The table lists the elastic constant C12, elastic constant C44 and phonon-limited resistivity at 300 K of 15 crystals of two elements, calculated with PBEsol in the unnamed code.

| crystal | structure | C12 (GPa) | C44 (GPa) | resistivity from phonons at 300 K (μΩ cm) |
|---|---|---|---|---|
| MoC | WC type | 225 | 276.01 | 7.66 |
| Nb3W5 | Im-3m | 177 | 99.55 | 3.68 |
| IrMo7 | Pm-3 | 166 | 97.65 | 28.60 |
| InPt3 | Cu3Au type | 193 | 97.28 | 19.86 |
| ScSe | NiAs type | 47 | 81.18 | 34.99 |
| TaW3 | P4_2/mmc | 159 | 76.42 | 26.74 |
| Zr3N | R-3c | 96 | 74.98 | 54.57 |
| Ta2Nb3 | R-3m | 159 | 59.68 | 19.34 |
| Al5Cu | I4/mcm | 52 | 42.55 | 10.39 |
| TiS | P4/nmm | 103 | 38.33 | 41.70 |
| TaNb2 | I4/mmm | 144 | 36.39 | 17.77 |
| In2Ir | P4/mmm | 56 | 34.86 | 10.07 |
| In2Pd | antifluorite | 74 | 28.84 | 5.76 |
| TiH2 | I4/mmm | 112 | 21.13 | 23.52 |
| Al3Ag | I4/mmm | 66 | 15.68 | 6.38 |

Zr3N has the highest phonon-limited resistivity at 300 K (54.57 μΩ cm) and Nb3W5 the lowest phonon-limited resistivity at 300 K (3.68 μΩ cm). Within these crystals, the phonon-limited resistivity at 300 K gives little guide to the elastic constant C44.